**Densities of states near the Fermi level results for crystals that contain palladium**

This record gives calculated densities of states near the Fermi level for 12 crystals that contain palladium. The calculations were run in CP2K 2026.2 with PBEsol. The crystal structures had been relaxed with r2SCAN beforehand. The mean atomic mass listed was obtained from the formula of each crystal.

| crystal | structure | mean atomic mass (u) | DOS within 0.2 eV of the Fermi level (states/eV per atom) |
|---|---|---|---|
| PdRh5 | P-3m1 | 103.5 | 1.39 |
| PdRuGe | P4/nmm | 93.4 | 1.28 |
| PdSe | zinc blende | 92.7 | 0.89 |
| PdIrGe | P4/nmm | 123.8 | 0.65 |
| SrPdP | P6_3/mmc | 75.0 | 0.63 |
| LuPd2Si2 | I4/mmm | 88.8 | 0.50 |
| TaPd3 | P6_3/mmc | 125.1 | 0.49 |
| Cu3Pd | Cu3Au type | 74.3 | 0.40 |
| ZrPdTe2S2 | P2/m | 86.2 | 0.33 |
| GaNiPdAs | Pmn2_1 | 77.4 | 0.32 |
| NiPdGe2 | Pmc2_1 | 77.6 | 0.31 |
| Ba2PdO3 | Immm | 71.5 | 0.17 |

As a rule, where the density of states near the Fermi level was higher, the mean atomic mass was higher too. The trend did not hold for PdSe compared with TaPd3. Although PdSe had the higher density of states near the Fermi level (0.89 states/eV per atom versus 0.49 states/eV per atom), its mean atomic mass (92.7 u) was lower than that of TaPd3 (125.1 u). PdRh5 came out with the highest density of states near the Fermi level, 1.39 states/eV per atom. At the other end, Ba2PdO3 gave 0.17 states/eV per atom.